# Computed densities of states near the Fermi level of crystals of three elements

For 18 crystals of three elements, the table gives the densities of states near the Fermi level that VASP yields at the revTPSS level. The structures come from a prior relaxation with PBEsol. Unlike the other columns, the mean atomic mass depends only on the formula.

```
crystal    structure  DOS within 0.2 eV of the Fermi level (states/eV per atom)  mean atomic mass (u)
ZrTiSi2       Pmc2_1                                                       0.28                 48.82
TaMoO4          Cmmm                                                       0.53                 56.82
La2Y2Si3       P-6m2                                                       0.96                 77.13
ZrTaSi2       Pmc2_1                                                       0.41                 82.09
Hg3Os4Si3       C2/m                                                       0.60                144.69
VAlC2           P3m1                                                       0.26                 25.49
In2BiP           R3m                                                       0.15                117.40
CeZrNi4        F-43m                                                       1.46                 77.69
TaSO            Cmmm                                                       0.46                 76.34
Cu3Ag3Sn2       Pmm2                                                       0.26                 93.96
MgCuF4          Cmmm                                                       0.50                 27.31
CoNiSi4         R-3m                                                       0.18                 38.33
ZrPdSi2       Pmn2_1                                                       0.27                 63.45
Cd2AgSn2    I4_1/amd                                                       0.39                114.02
TaNbMo2         Cmmm                                                       0.66                116.44
SbSe2F          Amm2                                                       0.42                 74.67
TiVSi4          Amm2                                                       0.48                 35.19
Ga2BSb3         P3m1                                                       0.05                 85.92
```

In this table, the mean atomic mass and the density of states near the Fermi level show no clear relation.